# Fermi velocity and density of states near the Fermi level in elemental crystals, computed values

Each row is one of 9 elemental crystals. The columns give the Fermi velocity and density of states near the Fermi level. These are calculated values (PW91, FLEUR). Structure relaxation was a separate step. It used another method, PBEsol.

```
crystal	mean Fermi velocity (×10⁵ m/s)	DOS within 0.2 eV of the Fermi level (states/eV per atom)
Lu (hcp)	3.2	1.64
Rb (I4/mmm)	7.3	0.89
K (bcc)	8.4	0.74
Sb (bcc)	14.5	0.61
Li (fcc)	8.0	0.49
In (P6_3/mmc)	10.5	0.45
Tl (hcp)	11.3	0.43
Cu (P6_3/mmc)	9.8	0.31
Au (P6_3/mmc)	13.1	0.29
```

- Au has the lowest density of states near the Fermi level of all entries. Lu has the highest density of states near the Fermi level.
- As a rule, a higher Fermi velocity comes with a lower density of states near the Fermi level. There may be exceptions.
- The trend is not strict. For Sb the Fermi velocity is 14.5 ×10⁵ m/s, for Cu it is 9.8 ×10⁵ m/s. So Sb has the higher Fermi velocity. But the density of states near the Fermi level of Sb (0.61 states/eV per atom) is higher than that of Cu (0.31 states/eV per atom).